This table gives the surface energy, mean nearest-neighbour distance, density of states near the Fermi level and work function of 6 films with (100) faces that contain arsenic, as obtained from PBE calculations carried out in the unnamed code.

| crystal | crystal structure | film | surface energy (J/m²) | mean nearest-neighbour distance (Å) | DOS within 0.2 eV of the Fermi level (states/eV per atom) | work function (eV) |
|---|---|---|---|---|---|---|
| AlFe6AsN2(100) | I-42m | 10.4 Å | 1.7 | 1.966 | 0.87 | 4.1 |
| FeMoAs2(100) | Pmn2_1 | 6.7 Å | 1.4 | 2.398 | 0.82 | 4.5 |
| Ta2AsP(100) | Imm2 | 5.1 Å | 2.4 | 2.494 | 0.64 | 4.7 |
| WAs2(100) | C2/m | 16.0 Å | 1.1 | 2.573 | 0.59 | 4.6 |
| Mn2AlAs(100) | P2_1 | 4.7 Å | 1.3 | 2.477 | 0.58 | 4.3 |
| TaNbAsP(100) | Imm2 | 5.1 Å | 2.4 | 2.494 | 0.82 | 4.6 |

The work function is largest for Ta2AsP(100) (4.7 eV) and smallest for AlFe6AsN2(100) (4.1 eV). In most cases, a larger mean nearest-neighbour distance goes together with a larger work function. WAs2(100) is an exception to this trend: its mean nearest-neighbour distance is larger than that of Ta2AsP(100) (2.573 Å against 2.494 Å), yet its work function is smaller (4.6 eV against 4.7 eV).